### Band gap and formation energy of crystals that contain selenium

The table below gives the band gap and formation energy of 9 crystals that contain selenium. All values come from PBEsol+D3 calculations carried out in SIESTA 5.4.2.

```
crystal     structure  band gap (eV)  formation energy (eV/atom)
AlGaIn2Se6      P-6m2          0.000                      −0.513
In4Se3S          P2_1          0.250                      −0.582
P2Te2Se          R-3m          0.261                       0.050
Zn2TeSe        Pmn2_1          0.963                      −0.360
Cd2SeS             Cm          1.041                      −0.626
Zn4TeSe3        P-43m          1.233                      −0.457
Mg4CdSe4S        Imm2          2.254                      −1.142
BaNa3LuSe4      P-43m          2.484                      −1.221
Na3CaLuSe4      P-43m          2.517                      −1.244
```

For the formation energy, P2Te2Se marks the upper end of the table at 0.050 eV/atom, and Na3CaLuSe4 marks the lower end at −1.244 eV/atom. On the whole, the band gap falls as the formation energy rises, although the trend admits exceptions. One exception concerns P2Te2Se and AlGaIn2Se6: P2Te2Se has the higher formation energy, 0.050 eV/atom compared with −0.513 eV/atom, but its band gap, 0.261 eV, is larger than the 0.000 eV of AlGaIn2Se6.